Results for maximum zone-centre phonon frequency without LO shift, density of states near the Fermi level and lattice parameter a of crystals with the Heusler structure that contain bismuth

This table contains 6 crystals with the Heusler structure that contain bismuth. Their maximum zone-centre phonon frequency without LO shift, density of states near the Fermi level and lattice parameter a were computed in VASP 6.6.1 with PBEsol.

```
crystal  max. phonon at Γ, no LO shift (cm⁻¹)  DOS within 0.2 eV of the Fermi level (states/eV per atom)  a (Å)
LiPd2Bi                                305.79                                                      0.447  6.449
AgPd2Bi                                144.76                                                      0.374  6.560
AuPd2Bi                                135.12                                                      0.370  6.569
Li2CuBi                                332.70                                                      0.336  6.406
ZnPd2Bi                                125.32                                                      0.285  6.503
LiHg2Bi                                123.19                                                      0.250  7.237
```

A tendency is seen for the maximum zone-centre phonon frequency without LO shift to fall as the lattice parameter a rises: a larger lattice parameter a mostly goes with a lower maximum zone-centre phonon frequency without LO shift. Against the trend, a larger lattice parameter a is found for AgPd2Bi than for ZnPd2Bi (6.560 Å and 6.503 Å), whereas the maximum zone-centre phonon frequency without LO shift of AgPd2Bi is higher: 144.76 cm⁻¹, compared with 125.32 cm⁻¹.